Worked example on crystals that contain fluorine: maximum atomic spin moment and volume per atom

The values in the table were not taken from experiment but calculated with PBE+U in VASP 6.6.1: they gave the maximum atomic spin moment and volume per atom of 9 crystals that contain fluorine.

| crystal | max. spin moment of an atom (μB) | volume per atom (Å³) |
|---|---|---|
| VCdAg2F8 (I-4) | 1.09 | 13.87 |
| Cs4BaNi3F12 (R-3m) | 1.83 | 19.20 |
| Co4Pb2O9F2 (C2/m) | 2.52 | 11.72 |
| ZnCrF5 (C2/c) | 2.90 | 13.38 |
| Na2CrF5 (C2/c) | 2.91 | 13.87 |
| NaCo2F7 (C2/c) | 3.23 | 12.64 |
| Cs4CdFe3F12 (R-3m) | 3.78 | 18.28 |
| Na2ScMnF7 (Ima2) | 4.67 | 14.72 |
| MnSb2F8 (P2_1/c) | 4.68 | 17.67 |

Of all entries, Cs4BaNi3F12 had the largest volume per atom (19.20 Å³) and Co4Pb2O9F2 the smallest volume per atom (11.72 Å³). In this table, the volume per atom and the maximum atomic spin moment showed no clear relation to each other.